Calculated density and volume per atom of crystals of two elements

The table below lists the density and volume per atom I have calculated so far for 13 crystals of two elements, using r2SCAN-L in VASP. I list the mean atomic mass for reference. It comes from the chemical formula, not from the calculations.

<table>
<tr><th>crystal</th><th>structure</th><th>mean atomic mass (u)</th><th>density (g/cm³)</th><th>volume per atom (Å³)</th></tr>
<tr><td>PtW3</td><td>Pm-3n</td><td>186.7</td><td>19.45</td><td>15.9</td></tr>
<tr><td>AuPd3</td><td>Cmmm</td><td>129.1</td><td>13.42</td><td>16.0</td></tr>
<tr><td>TaAg4</td><td>I4/m</td><td>122.5</td><td>11.64</td><td>17.5</td></tr>
<tr><td>Ga7In</td><td>I4/mmm</td><td>75.4</td><td>6.35</td><td>19.7</td></tr>
<tr><td>VMo</td><td>Cmmm</td><td>73.4</td><td>8.38</td><td>14.6</td></tr>
<tr><td>HfB2</td><td>P6/mmm</td><td>66.7</td><td>11.21</td><td>9.9</td></tr>
<tr><td>WO3</td><td>P4/ncc</td><td>58.0</td><td>7.06</td><td>13.6</td></tr>
<tr><td>NbN</td><td>NiAs type</td><td>53.5</td><td>8.28</td><td>10.7</td></tr>
<tr><td>Si3Sn</td><td>Fm-3m</td><td>50.7</td><td>4.59</td><td>18.4</td></tr>
<tr><td>VSi2</td><td>Cmcm</td><td>35.7</td><td>4.53</td><td>13.1</td></tr>
<tr><td>GeO2</td><td>P3_121</td><td>34.9</td><td>4.30</td><td>13.5</td></tr>
<tr><td>Al5Ni</td><td>C2/m</td><td>32.3</td><td>3.72</td><td>14.4</td></tr>
<tr><td>SiS2</td><td>P3_221</td><td>30.7</td><td>2.39</td><td>21.3</td></tr>
</table>

Among these results, HfB2 has the smallest volume per atom (9.9 Å³) and SiS2 the largest volume per atom (21.3 Å³). Knowing the volume per atom of a crystal here tells me little about its mean atomic mass. Averaged over the 3 crystals that contain silicon, the volume per atom is 17.6 Å³. For the rest it is 14.6 Å³.